Results for indium-doped crystals: change in volume per atom and substitution energy

The table lists the change in volume per atom and substitution energy of 8 indium-doped crystals, as calculated with r2SCAN in the unnamed plane-wave code.

```
crystal    crystal structure                      defect  change in volume (%)  substitution energy (eV)
K2GeSnSb2               P3m1  In-doped, cell of 48 atoms                   0.0                       0.5
SrZrO3                  Pnma  In-doped, cell of 40 atoms                   0.3                       8.1
Ge3C                     R3m  In-doped, cell of 48 atoms                   0.4                      −1.1
AlAgTe2                I-42d  In-doped, cell of 40 atoms                   1.0                       0.3
Si5Sn                  P-3m1  In-doped, cell of 36 atoms                   1.1                       0.8
ZnCdO2                  R-3m  In-doped, cell of 28 atoms                   1.2                      −0.2
IrO2                    Pa-3  In-doped, cell of 24 atoms                   2.5                      −1.5
SiC                   P6_3mc  In-doped, cell of 32 atoms                   3.2                       4.5
```

In these data, the substitution energy gives no clear indication of the change in volume per atom. The defect energies refer to the pure elements as the source and sink of exchanged atoms. The defects are neutral.